### Elastic constant C11 and band gap of crystals that contain selenium

Table 1 lists the elastic constant C11 and band gap of 8 crystals that contain selenium, calculated at the LDA level with GPAW.

<table>
<tr><th>crystal</th><th>structure</th><th>C11 (GPa)</th><th>band gap (eV)</th></tr>
<tr><td>WSe3</td><td>ReO3 type</td><td>200.91</td><td>0.000</td></tr>
<tr><td>NaNbSeS</td><td>P-6m2</td><td>167.37</td><td>0.533</td></tr>
<tr><td>Al2CdSe4</td><td>I-4</td><td>59.22</td><td>2.029</td></tr>
<tr><td>Cu2Se</td><td>Pn-3m</td><td>67.99</td><td>1.684</td></tr>
<tr><td>NaLiSe</td><td>P4/nmm</td><td>73.71</td><td>2.490</td></tr>
<tr><td>Cu3AsSe4</td><td>P-43m</td><td>98.90</td><td>0.000</td></tr>
<tr><td>LiGaSe2</td><td>I-42d</td><td>58.50</td><td>2.129</td></tr>
<tr><td>Zn2CdSe3</td><td>P3m1</td><td>102.74</td><td>0.716</td></tr>
</table>

With few exceptions, the band gap is smaller where the elastic constant C11 is higher. Exceptions do occur. NaLiSe has a higher elastic constant C11 than Al2CdSe4 (73.71 GPa against 59.22 GPa), yet its band gap is larger (2.490 eV against 2.029 eV).

Band gaps calculated with LDA are usually smaller than measured ones.